### Computed volume per atom, density and formation energy for crystals that contain molybdenum

Below are 11 crystals that contain molybdenum. For each one the table gives the volume per atom, density and formation energy, as calculated with PBE in GPAW.

| crystal | volume per atom (Å³) | density (g/cm³) | formation energy (eV/atom) |
|---|---|---|---|
| KMo2S6 (Fd-3m) | 27.76 | 2.814 | −0.3759 |
| K2MoBr3Cl3 (R3m) | 30.56 | 3.141 | −1.3259 |
| Na2MoSe4 (P-62m) | 23.67 | 4.588 | −0.5459 |
| VMo2Si6 (Fmmm) | 13.41 | 5.659 | −0.4569 |
| TiMoN (P3m1) | 12.30 | 7.102 | −0.8332 |
| TaVMo8Si3Ge3 (C2) | 14.83 | 9.110 | −0.3025 |
| HfTiMoN3 (Pm) | 10.62 | 9.496 | −1.2004 |
| FeMo3 (Fm-3m) | 14.79 | 9.650 | 0.1337 |
| AgMo (Pmma) | 16.48 | 10.268 | 0.4955 |
| Ru2Mo (cubic Laves) | 14.96 | 11.026 | 0.3107 |
| NbWMo (I4mm) | 16.55 | 12.466 | −0.0935 |

For formation energy, the extremes are AgMo (0.4955 eV/atom), with the highest value, and K2MoBr3Cl3 (−1.3259 eV/atom), with the lowest value. There is a general tendency for the density to be higher in crystals whose formation energy is higher. Counterexample: KMo2S6, formation energy −0.3759 eV/atom, density 2.814 g/cm³, against HfTiMoN3, formation energy −1.2004 eV/atom, density 9.496 g/cm³. The formation energy is higher for KMo2S6, the density lower.